The table below lists the transverse speed of sound, longitudinal speed of sound and formation energy of 20 crystals of space group Immm, calculated with PET-OMAD-S in UPET.

```
crystal,transverse speed of sound (km/s),longitudinal speed of sound (km/s),formation energy (eV/atom)
ZrHf2C3,3.7,6.3,-0.9827
Ti3CN2,5.9,9.8,-1.6674
Sn3SbAs2,1.9,3.7,-0.0592
ZrTa2C3,3.6,6.4,-0.8215
MgPb2S3,2.2,4.0,-0.8142
Ti2SiGe,2.8,5.8,-0.5749
Sc2HfN3,4.8,7.6,-2.1316
TiTa2C3,3.8,6.6,-0.8355
Zr2Hf3N5,3.6,6.3,-1.9592
Al8RuOs3,3.6,6.1,-0.5461
Zr2Ti2NbN5,4.4,7.9,-1.7713
ZrTi2C3,5.1,8.8,-0.8648
ScAl6Cu6,3.4,6.0,-0.3563
WMo3Si8,4.7,7.6,-0.5614
ZrTi2N3,4.7,8.5,-1.9152
Zr2HfN3,3.8,6.8,-1.9684
Ba3Se2S,2.1,3.7,-2.0530
Pb3SeS2,1.7,3.2,-0.5386
Ti2Nb3CN4,4.5,8.1,-1.3608
HfTiB4,5.2,8.1,-1.0641
```

- A crystal with a higher transverse speed of sound usually also has a higher longitudinal speed of sound, with some exceptions.
- The trend does not hold for Sc2HfN3 and Ti2Nb3CN4. Although the transverse speed of sound of Sc2HfN3 is higher, at 4.8 km/s compared with 4.5 km/s, its longitudinal speed of sound is lower: 7.6 km/s against 8.1 km/s.
- Of all entries, Ti3CN2 shows the highest longitudinal speed of sound and Pb3SeS2 the lowest, with values of 9.8 km/s and 3.2 km/s.